For 8 crystals of four elements we calculated band gap, effective hole mass and effective electron mass with PBE+D3(BJ), using Quantum ESPRESSO, and collected the results in the table.

```
crystal     structure  band gap (eV)  hole mass (mₑ)  electron mass (mₑ)
AlIn2B3N6         P-6          2.054           2.061                 0.7
Al2B2PN3         Pmm2          0.991           1.189                 0.4
Sb4S4I3Br          Pm          1.467           1.083                 0.4
MgZnBrN           R3m          1.205           0.664                 0.2
InBi3Se3S3        R3m          0.456           0.596                 0.2
AlB5P3N3           C2          1.174           0.546                 0.5
Al2Tl2Se3S       P3m1          0.615           0.277                 0.1
GaB5Sb3N3          C2          0.440           0.268                 0.5
```

The largest band gap in the table belongs to AlIn2B3N6, at 2.054 eV. At the other end is GaB5Sb3N3, with 0.440 eV. Crystals with a larger band gap mostly have a larger effective hole mass as well. An exception appears with MgZnBrN (band gap 1.205 eV, effective hole mass 0.664 mₑ) and Al2B2PN3 (band gap 0.991 eV, effective hole mass 1.189 mₑ): the crystal with the larger band gap, MgZnBrN, has the smaller effective hole mass. Calculations like these leave open whether every crystal can be made, and a few of them exist only on paper.